**Calculated mean nearest-neighbour distance and density of states near the Fermi level for a set of crystals of space group P4/mmm that contain oxygen**

For 8 crystals of space group P4/mmm that contain oxygen, the mean nearest-neighbour distance and density of states near the Fermi level listed in the table are results of calculations carried out with VASP 6.6.1 at the PBEsol+U level. The column of mean atomic masses derives from the formulas and not from the calculations.

| crystal | mean nearest-neighbour distance (Å) | mean atomic mass (u) | DOS within 0.2 eV of the Fermi level (states/eV per atom) |
|---|---|---|---|
| TeSeO2 | 2.15 | 59.64 | 0.8 |
| SrZr3O6 | 2.20 | 45.73 | 0.5 |
| SrHf3O6 | 2.18 | 71.91 | 0.5 |
| CuScO2 | 2.01 | 35.12 | 0.3 |
| Sr2Ti2O5 | 2.14 | 39.00 | 0.2 |
| Ca2Ti2O5 | 2.11 | 28.43 | 0.2 |
| MoSeO2 | 2.04 | 51.73 | 0.1 |
| Sr2ScVO6 | 2.08 | 36.71 | 0.1 |

Taken together, the entries show the density of states near the Fermi level growing with the mean nearest-neighbour distance in most cases, so that a larger mean nearest-neighbour distance mostly goes with a higher density of states near the Fermi level. A counterexample is provided by Sr2ScVO6, whose mean nearest-neighbour distance is larger than that of CuScO2 (2.08 Å against 2.01 Å) while its density of states near the Fermi level is lower (0.1 states/eV per atom against 0.3 states/eV per atom). The largest mean nearest-neighbour distance in the set belongs to SrZr3O6 (2.20 Å), and the smallest to CuScO2 (2.01 Å).